This section reports the Poisson's ratio, heat capacity at 300 K and lattice parameter c of 6 crystals of space group P-31m that contain oxygen. The values were computed at the PET-OMAD-S level using UPET.

```
crystal  Poisson's ratio  isobaric heat capacity at 300 K (J/(K·mol of atoms))   c (Å)
SrAs2O6            0.283                                                  18.0  5.4292
SrSb2O6            0.292                                                  19.1  5.3668
PbAs2O6            0.299                                                  18.4  5.4819
PbSb2O6            0.308                                                  19.4  5.3671
Ta2PbO6            0.313                                                  19.6  5.2852
HgAs2O6            0.355                                                  18.3  4.9811
```

A larger lattice parameter c usually goes together with a lower Poisson's ratio in this table. The tendency does not hold for PbAs2O6 and SrAs2O6: PbAs2O6 has the larger lattice parameter c, 5.4819 Å against 5.4292 Å, but a higher Poisson's ratio, 0.299 against 0.283. The Poisson's ratio ranges from 0.283 for SrAs2O6 to 0.355 for HgAs2O6.